**Calculated effective electron mass and band gap of crystals that contain oxygen**

The following table summarises calculated effective electron mass and band gap for 13 crystals that contain oxygen, obtained with LDA in VASP. All structures entering these calculations had previously been relaxed with PBE+D3(BJ).

```json
[
  {"crystal": "WMoO4", "structure": "P-6m2", "electron mass (mₑ)": 0.6, "band gap (eV)": 0.4},
  {"crystal": "CdSnO2", "structure": "P2_1/m", "electron mass (mₑ)": 0.4, "band gap (eV)": 0.4},
  {"crystal": "W3MoO8", "structure": "Imm2", "electron mass (mₑ)": 0.6, "band gap (eV)": 0.7},
  {"crystal": "W3MoS6O2", "structure": "Cm", "electron mass (mₑ)": 0.9, "band gap (eV)": 0.8},
  {"crystal": "W3MoS2O6", "structure": "Cm", "electron mass (mₑ)": 0.7, "band gap (eV)": 0.8},
  {"crystal": "SnSb2O6", "structure": "R3", "electron mass (mₑ)": 1.3, "band gap (eV)": 1.3},
  {"crystal": "MgSn3O4", "structure": "I4mm", "electron mass (mₑ)": 0.3, "band gap (eV)": 1.3},
  {"crystal": "MgSnO2", "structure": "P2_1/m", "electron mass (mₑ)": 0.6, "band gap (eV)": 1.7},
  {"crystal": "InBrO", "structure": "Pmmn", "electron mass (mₑ)": 0.2, "band gap (eV)": 1.9},
  {"crystal": "ZrGePb2O6", "structure": "Pmm2", "electron mass (mₑ)": 0.8, "band gap (eV)": 2.1},
  {"crystal": "Nb2Mo2O11", "structure": "R-3m", "electron mass (mₑ)": 0.6, "band gap (eV)": 2.1},
  {"crystal": "Ta2WMoO11", "structure": "R3m", "electron mass (mₑ)": 0.7, "band gap (eV)": 2.6},
  {"crystal": "Ta2W2O11", "structure": "R-3m", "electron mass (mₑ)": 0.7, "band gap (eV)": 2.7}
]
```

Of the crystals listed, SnSb2O6 has the largest effective electron mass (1.3 mₑ), while the smallest effective electron mass belongs to InBrO (0.2 mₑ). Comparing the band gap with the effective electron mass across the table reveals no clear trend.